**Computed minimum direct gap, ionisation energy and electron affinity for a set of films that contain gallium**

Listed below are 8 films that contain gallium with their minimum direct gap, ionisation energy and electron affinity, calculated in Quantum ESPRESSO at the PBEsol level.

| crystal | crystal structure | film | minimum direct gap (eV) | ionisation energy (eV) | electron affinity (eV) |
|---|---|---|---|---|---|
| Al2Ga3Sb5(11-20) | R3m | 8.7 Å | 0.993 | 4.7 | 4.106 |
| Cs2Ga2Br3Cl3(110) | Fmm2 | 15.0 Å | 1.149 | 5.5 | 4.539 |
| Sc2Al4Ga3N9(010) | – | 14 Å, Sc at the surface | 1.523 | 3.4 | 1.947 |
| GaIn2As2N(100) | Imm2 | 3.8 Å | 1.621 | 5.4 | 3.856 |
| LiGaS2(11-20) | P3m1 | 7.6 Å | 1.984 | 6.1 | 4.079 |
| ScGaO3(001) | Pnma | 5.0 Å | 3.002 | 6.6 | 3.608 |
| AlGaO3(100) | C2/m | 5.8 Å | 3.112 | 6.9 | 3.748 |
| Al5GaO9(0001) | – | 13 Å, Ga at the surface | 4.016 | 6.3 | 2.317 |

The ionisation energy and the minimum direct gap tend to rise together: where the ionisation energy is higher, the minimum direct gap is mostly larger as well. Compared with Sc2Al4Ga3N9(010), Al2Ga3Sb5(11-20) has a higher ionisation energy (4.7 eV against 3.4 eV) but a minimum direct gap that is smaller (0.993 eV against 1.523 eV). This pair runs against the tendency. For the 3 crystals that contain oxygen, the mean minimum direct gap is 3.377 eV. The remaining entries average 1.454 eV. The minimum direct gap ranges from 0.993 eV for Al2Ga3Sb5(11-20) to 4.016 eV for Al5GaO9(0001).